### Exercise: volume per atom and minimum optical phonon frequency for a set of crystals of space group Pm that contain germanium

The table below listed the volume per atom and minimum optical phonon frequency of 7 crystals of space group Pm that contain germanium, all calculated with MACE-MPA-0 in MACE.

| crystal | volume per atom (Å³) | min. optical phonon at Γ (cm⁻¹) |
|---|---|---|
| HfSi4GeN8 | 11.890 | 72.2 |
| Ru2W2Si7Ge | 13.426 | 67.3 |
| Pt3IrSi2Ge2 | 15.780 | 43.0 |
| CoNiSi4Ge2 | 15.200 | 41.9 |
| Pt3IrSi3Ge | 15.392 | 38.8 |
| PdPt3Si3Ge | 15.464 | 36.3 |
| Ni4Pt4Ge3Sn5 | 17.974 | 22.4 |

The table showed a tendency for the minimum optical phonon frequency to be lower in crystals whose volume per atom was larger. For Pt3IrSi2Ge2 compared with Pt3IrSi3Ge, the tendency was reversed. The volume per atom was 15.780 Å³ against 15.392 Å³, while the minimum optical phonon frequency was 43.0 cm⁻¹ against 38.8 cm⁻¹, so Pt3IrSi2Ge2 had the larger volume per atom and still the higher minimum optical phonon frequency. The highest minimum optical phonon frequency in the table belonged to HfSi4GeN8, at 72.2 cm⁻¹, while Ni4Pt4Ge3Sn5 had the lowest minimum optical phonon frequency, at 22.4 cm⁻¹. The calculations said nothing about whether every one of these crystals can be synthesised. Some are known only as predictions.